### Results for crystals of space group P3m1 that contain yttrium: formation energy, band gap and volume per atom

The values in the table come from r2SCAN calculations in the unnamed plane-wave code and give the formation energy, band gap and volume per atom of 10 crystals of space group P3m1 that contain yttrium. We take the mean atomic mass directly from the formula rather than from the calculations.

```
crystal,formation energy (eV/atom),band gap (eV),mean atomic mass (u),volume per atom (Å³)
LaY3O6,-3.7681,4.49,50.2,14.26
LaYO3,-3.7283,4.47,55.2,15.02
YAl2Ga3N6,-1.0202,2.59,36.3,12.05
YGa2BN4,-0.5473,2.06,36.9,11.59
YAlBN3,-0.8148,1.94,28.1,11.25
Y3Ga2InN6,-0.9587,1.24,50.4,15.49
Y4AlGaAs6,-0.9576,0.79,75.2,29.95
LaY,0.0119,0.00,113.9,35.17
YNbBe2SiGe,-0.5654,0.00,50.1,15.23
YAl3B2N6,-0.5140,0.00,23.0,10.74
```

On the whole, the formation energy falls as the band gap rises, with some exceptions. Compared with Y4AlGaAs6, YGa2BN4 has a larger band gap, 2.06 eV against 0.79 eV, but a formation energy that is higher, −0.5473 eV/atom against −0.9576 eV/atom.